### Computed values of maximum gap near the Fermi level, outward shift of the neighbours, defect formation energy and maximum shift of a host atom for point defects in crystals that contain molybdenum

Listed in the table are the maximum gap near the Fermi level, outward shift of the neighbours, defect formation energy and maximum shift of a host atom of 6 point defects in crystals that contain molybdenum, computed with PBEsol using the unnamed code.

| crystal | crystal structure | defect | max. gap near the Fermi level (eV) | mean outward shift of neighbours (Å) | defect formation energy (eV) | max. shift of a host atom (Å) |
|---|---|---|---|---|---|---|
| WMo2S6 | – | Mo-on-W antisite, sheet, cell of 36 atoms | 1.75 | -0.001 | -0.166 | 0.005 |
| CaMo2PbO8 | I-4 | Mo vacancy (site 2 of 2), cell of 23 atoms | 0.57 | 0.499 | 14.761 | 0.722 |
| MoO3 | Pnna | O vacancy (next to 2 Mo), cell of 31 atoms | 1.41 | 0.087 | 1.171 | 0.249 |
| MoPbO4 | I4_1/a | O vacancy, cell of 23 atoms | 1.72 | 0.200 | 5.245 | 0.846 |
| Mo5Te2Se8 | – | Se vacancy (site 7 of 8), sheet, cell of 29 atoms | 0.82 | -0.007 | 2.820 | 0.144 |
| Ba3SrMo4O16 | P1 | O vacancy (site 2 of 16), cell of 23 atoms | 2.59 | 0.057 | 5.168 | 0.253 |

The O vacancy in MoPbO4 stands out with the largest maximum shift of a host atom in the table (0.846 Å), while the smallest maximum shift of a host atom belongs to the Mo-on-W antisite in WMo2S6 (0.005 Å). The maximum shift of a host atom follows the defect formation energy fairly well here. In most pairs of crystals, the one with the higher defect formation energy also has the larger maximum shift of a host atom. Not every pair follows this pattern. Compare the Mo vacancy in CaMo2PbO8 and the O vacancy in MoPbO4: the Mo vacancy in CaMo2PbO8 has the higher defect formation energy, 14.761 eV to 5.245 eV, and still its maximum shift of a host atom, 0.722 Å, is smaller than the 0.846 Å of the O vacancy in MoPbO4. Each defect here is neutral, and its energy is counted for atoms exchanged with the pure elements.